Here you find calculated maximum gap near the Fermi level and maximum atomic spin moment for 13 point defects in crystals that contain hafnium. The method is PW91, and the program is SIESTA 5.4.2. We did not relax the structures with the same method. The relaxation was done before, with PBE.

| crystal | crystal structure | defect | max. gap near the Fermi level (eV) | max. spin moment of an atom (μB) |
|---|---|---|---|---|
| ZrHfSi2O8 | I-4m2 | Si vacancy (site 2 of 2), cell of 35 atoms | 3.58 | 0.80 |
| ZrHf3O8 | P-4m2 | V-doped, cell of 24 atoms | 1.74 | 1.00 |
| Zr3HfO8 | P-4m2 | Nb-doped, cell of 48 atoms | 3.27 | 0.74 |
| ZrHfTi2O8 | I-4m2 | Ti vacancy (site 2 of 2), cell of 35 atoms | 2.05 | 0.76 |
| HfSiO4 | I4_1/amd | Si vacancy, cell of 35 atoms | 4.16 | 0.80 |
| MgHfN2 | I-42d | In-doped, cell of 32 atoms | 2.53 | 0.16 |
| MgHfTa2O8 | C2 | Ta vacancy (site 1 of 2), cell of 23 atoms | 2.75 | 1.11 |
| HfZn2SnO6 | R3 | 25% Ag | 1.68 | 0.34 |
| Hf2SiGeO8 | I-4 | Hf vacancy (site 2 of 2), cell of 23 atoms | 3.45 | 0.74 |
| Zr2HfTiSi4O16 | C2 | Si vacancy (site 1 of 3), cell of 23 atoms | 2.15 | 0.68 |
| Zr2HfTiO8 | Pm | Li interstitial, cell of 25 atoms | 3.23 | 0.71 |
| Li2HfWO6 | R3 | Sc-doped, cell of 40 atoms | 2.85 | 0.14 |
| Hf3TiO8 | I-42m | La-doped, cell of 24 atoms | 3.43 | 0.23 |

In this table, maximum atomic spin moment and maximum gap near the Fermi level show no clear relation. Of all crystals in the table, the Si vacancy in HfSiO4 has the largest maximum gap near the Fermi level (4.16 eV). HfZn2SnO6 with 25% Ag has the smallest maximum gap near the Fermi level (1.68 eV). Of the crystals listed, 4 contain silicon. Their maximum gap near the Fermi level averages 3.33 eV, against 2.61 eV for the others.